## Table of maximum atomic spin moment and formation energy for crystals that contain boron

The following table contains the maximum atomic spin moment and formation energy of 10 crystals that contain boron. None of the values are measured. They were obtained from calculations with LDA in Quantum ESPRESSO. Unlike the other columns, the mean atomic mass is not calculated but is fixed by the chemical formula.

```json
[
  {"crystal": "Fe2CoNiB4", "structure": "Pm", "max. spin moment of an atom (μB)": 0.54, "formation energy (eV/atom)": -0.463, "mean atomic mass (u)": 34.07},
  {"crystal": "MnFe2NiB4", "structure": "Pm", "max. spin moment of an atom (μB)": 1.19, "formation energy (eV/atom)": -0.457, "mean atomic mass (u)": 33.57},
  {"crystal": "Mn2Fe5CoB4", "structure": "Pm", "max. spin moment of an atom (μB)": 1.40, "formation energy (eV/atom)": -0.407, "mean atomic mass (u)": 40.94},
  {"crystal": "FeCoNi2B4", "structure": "Pmm2", "max. spin moment of an atom (μB)": 0.68, "formation energy (eV/atom)": -0.394, "mean atomic mass (u)": 34.43},
  {"crystal": "Mn2Fe5NiB4", "structure": "Pm", "max. spin moment of an atom (μB)": 1.46, "formation energy (eV/atom)": -0.390, "mean atomic mass (u)": 40.92},
  {"crystal": "Fe5Co3B4", "structure": "Cm", "max. spin moment of an atom (μB)": 1.74, "formation energy (eV/atom)": -0.380, "mean atomic mass (u)": 41.61},
  {"crystal": "Mn2Fe5PtB4", "structure": "Pm", "max. spin moment of an atom (μB)": 1.63, "formation energy (eV/atom)": -0.337, "mean atomic mass (u)": 52.29},
  {"crystal": "Fe2CoNiB2", "structure": "Fmm2", "max. spin moment of an atom (μB)": 1.25, "formation energy (eV/atom)": -0.329, "mean atomic mass (u)": 41.82},
  {"crystal": "Fe2CoPtB2", "structure": "Fmm2", "max. spin moment of an atom (μB)": 1.81, "formation energy (eV/atom)": -0.218, "mean atomic mass (u)": 64.55},
  {"crystal": "MnPd3B2C2", "structure": "P-6m2", "max. spin moment of an atom (μB)": 1.37, "formation energy (eV/atom)": 0.454, "mean atomic mass (u)": 52.48}
]
```

The values of maximum atomic spin moment span the interval between Fe2CoNiB4, at 0.54 μB, and Fe2CoPtB2, at 1.81 μB. In general, the mean atomic mass is higher where the maximum atomic spin moment is larger, with some exceptions. A case that does not fit is that of Mn2Fe5NiB4 and Fe2CoNiB2. The maximum atomic spin moment is 1.46 μB for Mn2Fe5NiB4 and 1.25 μB for Fe2CoNiB2, and the mean atomic mass is 40.92 u and 41.82 u, so the crystal with the larger maximum atomic spin moment here has the lower mean atomic mass.